The table below collects the formation energy, elastic constant C12 and elastic constant C11 of 14 crystals of space group P3m1, all of which were calculated at the PET-MAD-S 1.6 level with UPET.

| crystal | formation energy (eV/atom) | C12 (GPa) | C11 (GPa) |
|---|---|---|---|
| Pb2SbCl | -0.486 | 19 | 34.6 |
| Ge2Pb9C | 0.532 | 27 | 44.8 |
| Ge8Sn4Te8Se3S | -0.158 | 17 | 74.5 |
| MgZn2BeTe4 | -0.642 | 31 | 75.2 |
| Si5Pb3 | 0.323 | 32 | 82.4 |
| In2SbP | -0.235 | 36 | 82.8 |
| Zn5HgTe3S3 | -0.610 | 40 | 88.3 |
| La2Au2GePb | -0.830 | 63 | 114.4 |
| Zn2Be2SeS3 | -1.013 | 52 | 133.6 |
| Al2BAsP2 | -0.398 | 50 | 172.7 |
| Y2ScAlGa4N8 | -1.059 | 93 | 247.3 |
| Al2Ga3BiN6 | -0.654 | 114 | 322.6 |
| AlGaBN3 | -0.896 | 194 | 342.0 |
| Hf2MoCN2 | -1.269 | 156 | 394.6 |

In most of these crystals a higher elastic constant C12 is matched by a lower formation energy, although this holds as a tendency rather than a rule. One pair that goes against it is Si5Pb3 and Pb2SbCl. Although Si5Pb3 has the higher elastic constant C12, 32 GPa compared with 19 GPa, its formation energy of 0.323 eV/atom is higher than the -0.486 eV/atom of Pb2SbCl.